# Calculated change in volume per atom and distance to the site's neighbours: point defects in crystals that contain nitrogen

The following 8 point defects in crystals that contain nitrogen are listed with their change in volume per atom and distance to the site's neighbours, as calculated in the unnamed code with PBEsol.

| crystal | crystal structure | defect | change in volume (%) | mean distance to neighbours (Å) |
|---|---|---|---|---|
| HfTiNbN3 | Imm2 | As-doped, cell of 30 atoms | 4.68 | 2.4446 |
| AlGa5P3N3 | P3m1 | Si-doped, cell of 36 atoms | 3.67 | 2.4088 |
| Zr2TaNb5N5 | Pmm2 | Sb-doped, cell of 26 atoms | 2.42 | 2.4152 |
| In8As5N3 | I-4m2 | Sb-doped, cell of 32 atoms | 1.55 | 2.7067 |
| Al3Ga2InN6 | Cm | Pb-doped, cell of 48 atoms | 1.02 | 2.2478 |
| AlGa3AsN3 | P3m1 | 5.56% C | -0.06 | 1.9714 |
| HfN | rock salt | Cu-doped, cell of 54 atoms | -0.10 | 2.3317 |
| Ta2NbVN4 | P3m1 | 16.7% W | -0.22 | 2.1481 |

The change in volume per atom of As-doped HfTiNbN3, 4.68 %, is the largest in the table. That of Ta2NbVN4 with 16.7% W, -0.22 %, is the smallest. Crystals with a larger change in volume per atom mostly have a larger distance to the site's neighbours as well. The tendency does not hold for Si-doped AlGa5P3N3 and Sb-doped In8As5N3. Although the change in volume per atom of Si-doped AlGa5P3N3 (3.67 %) is larger than that of Sb-doped In8As5N3 (1.55 %), its distance to the site's neighbours (2.4088 Å) is smaller than that of Sb-doped In8As5N3 (2.7067 Å).